Each row of the table belongs to one of 17 point defects in crystals that contain barium and gives substitution energy, distance to the site's neighbours and change in volume per atom, calculated with SevenNet-0 in SevenNet 0.13.0.

```
crystal     crystal structure                                                              defect  substitution energy (eV)  mean distance to neighbours (Å)  change in volume (%)
BaGeB2O6                  R-3                                           S-doped, cell of 40 atoms                      3.98                            1.806                  3.07
BaSrTa2O6              P4/mmm                                          Cl-doped, cell of 40 atoms                      4.53                            2.327                  2.52
Ba2TiRuO6              P4/mmm                                          Nb-doped, cell of 40 atoms                      0.67                            2.023                  1.27
BaZrO3                 I4/mcm                                           F-doped, cell of 30 atoms                     −0.13                            2.315                  0.84
BaSrSi4                  P2/m                                          Ge-doped, cell of 24 atoms                     −0.12                            2.515                  0.83
BaSrO2                 P4/mmm                                          Cs-doped, cell of 32 atoms                      3.92                            2.854                  0.77
Ba2ZrHfO6              P4/mmm                                           F-doped, cell of 30 atoms                      0.24                            2.263                  0.66
Ba2SnO4                  Pbam                                          In-doped, cell of 28 atoms                      1.23                            2.314                  0.65
BaIr2B2                I4/mmm                                           O-doped, cell of 25 atoms                     −2.41                            2.461                  0.21
BaSrTi2O6                 R3m                                           F-doped, cell of 30 atoms                     −0.63                            2.244                  0.19
Ba2YRuO6                Fm-3m                                          Ca-doped, cell of 40 atoms                      2.25                            2.279                  0.03
BaSnO3       cubic perovskite                                           K-doped, cell of 40 atoms                      3.77                            3.014                 −0.40
BaZr2PbO6                Pmm2                                          Lu-doped, cell of 40 atoms                     −0.11                            2.847                 −0.81
Ba2YCu3O8              P4/mmm                                          La-doped, cell of 28 atoms                     −3.46                            2.627                 −1.37
BaAl2Se2S2               Cccm                                           O-doped, cell of 28 atoms                     −1.89                            1.775                 −1.86
BaO2                   I4/mmm                                          Sr-doped, cell of 24 atoms                      0.16                            2.731                 −1.93
BaTiO3                   P4mm  F-doped, −2.4% biaxial strain in the (001) plane, cell of 30 atoms                     −0.38                            2.271                 −3.16
```

Comparing the change in volume per atom with the distance to the site's neighbours row by row gives no clear pattern. The distance to the site's neighbours is largest for K-doped BaSnO3 (3.014 Å) and smallest for O-doped BaAl2Se2S2 (1.775 Å). Here every defect is neutral, and atoms are taken from or added to the pure elements.